Crystals that contain aluminium and their calculated transverse speed of sound, Young's modulus and longitudinal speed of sound

For 19 crystals that contain aluminium, the transverse speed of sound, Young's modulus and longitudinal speed of sound given here were obtained from GFN1-xTB calculations carried out with tblite.

| crystal | structure | transverse speed of sound (km/s) | Young's modulus (GPa) | longitudinal speed of sound (km/s) |
|---|---|---|---|---|
| Al3Ga2InAs5P | Cm | 2.42 | 69.5 | 4.70 |
| Al3Ga2InAs3P3 | P1 | 2.59 | 70.6 | 4.99 |
| AlAs | zinc blende | 2.66 | 72.5 | 5.15 |
| Al5Ga3As7P | Cm | 2.68 | 77.6 | 4.98 |
| Al2Ga2SbAsP2 | C2 | 2.75 | 79.9 | 5.17 |
| Al2GaBAs4 | P-42m | 2.78 | 91.5 | 5.24 |
| Al5BAs6 | Pmm2 | 2.79 | 84.1 | 5.37 |
| AlGa2InAsP3 | Pm | 2.80 | 82.7 | 5.24 |
| AlGa2In3P6 | Cm | 2.81 | 82.9 | 5.29 |
| Al2GaAs2P | P1 | 2.85 | 80.5 | 5.31 |
| ScAl4Ga2InP8 | Pm | 2.93 | 70.5 | 5.80 |
| Al4As3P | I-42m | 2.96 | 80.1 | 5.59 |
| Al5InAs2P4 | Cm | 3.02 | 78.3 | 5.68 |
| AlGaInP3 | Cm | 3.05 | 88.1 | 5.66 |
| Al2AsP | P4/mmm | 3.18 | 104.8 | 6.02 |
| Al4Ga2AsP5 | Cm | 3.48 | 92.7 | 6.16 |
| Al5InP6 | Cm | 3.51 | 86.0 | 6.48 |
| Al8GaInP10 | Cm | 3.61 | 89.7 | 6.59 |
| Al6GaBP8 | P1 | 3.94 | 99.4 | 7.10 |

In general, a higher Young's modulus goes along with a higher transverse speed of sound in this set. This is not without exceptions. Al2GaBAs4, whose Young's modulus of 91.5 GPa is higher than that of Al5InAs2P4 (78.3 GPa), has a transverse speed of sound of 2.78 km/s, which is lower than the 3.02 km/s of Al5InAs2P4. Of all the crystals in the table, Al2AsP shows the highest Young's modulus (104.8 GPa) and Al3Ga2InAs5P the lowest (69.5 GPa).